**Worked example on crystals that contain indium: elastic constant C44 and Young's modulus**

The table below listed the elastic constant C44 and Young's modulus of 11 crystals that contain indium, all calculated with PBEsol in the unnamed code.

```
crystal,C44 (GPa),Young's modulus (GPa)
In6BSb7 (R3),20.1,58.6
GaIn6Sb7 (R3),19.0,55.4
ScIn3C3 (P6_3/mmc),72.0,185.0
Ga2In5As7 (R3m),25.2,73.3
AlInIr6 (P4/mmm),148.0,275.9
GaIn5Sb6 (P3m1),16.9,53.2
GaIn5P6 (P3m1),28.0,86.8
InAgO2 (R-3m),11.5,87.7
AlInSbAs (P3m1),21.1,68.0
InBi (zinc blende),19.3,38.1
Ga2In5N7 (R3m),49.8,155.6
```

The highest Young's modulus in the table belonged to AlInIr6, at 275.9 GPa, while InBi had the lowest Young's modulus, at 38.1 GPa. Crystals with a higher Young's modulus mostly had a higher elastic constant C44 as well, though the tendency was not strict.

For InAgO2 compared with In6BSb7, the tendency was reversed. The Young's modulus was 87.7 GPa against 58.6 GPa, while the elastic constant C44 was 11.5 GPa against 20.1 GPa, so InAgO2 had the higher Young's modulus and still the lower elastic constant C44. Taking only the 4 crystals that contain antimony, we obtained a mean Young's modulus of 58.8 GPa, compared with 128.9 GPa for all others.